## Formation energy, lattice parameter c and c-axis Drude plasma energy across crystals of the WC type that contain ruthenium

We calculate the formation energy, lattice parameter c and c-axis Drude plasma energy of 7 crystals of the WC type that contain ruthenium with r2SCAN, using the unnamed code, and collect the results in the table below.

| crystal | formation energy (eV/atom) | c (Å) | c-axis Drude plasma energy (eV) |
|---|---|---|---|
| AlRu | -0.515 | 3.8653 | 10.359 |
| RhRu | 0.034 | 4.3000 | 7.210 |
| CuRu | 0.336 | 4.3257 | 5.728 |
| AuRu | 0.551 | 4.6448 | 6.766 |
| IrRu | -0.029 | 4.3159 | 8.152 |
| MgRu | 0.197 | 4.3829 | 4.882 |
| PtRu | 0.134 | 4.3839 | 6.532 |

With 10.359 eV, AlRu tops the table in c-axis Drude plasma energy, and MgRu comes last with 4.882 eV. The formation energy and the c-axis Drude plasma energy run in opposite directions, with a higher formation energy generally going with a lower c-axis Drude plasma energy. AuRu departs from this trend: its formation energy is higher than that of MgRu (0.551 eV/atom against 0.197 eV/atom), yet its c-axis Drude plasma energy is higher (6.766 eV against 4.882 eV).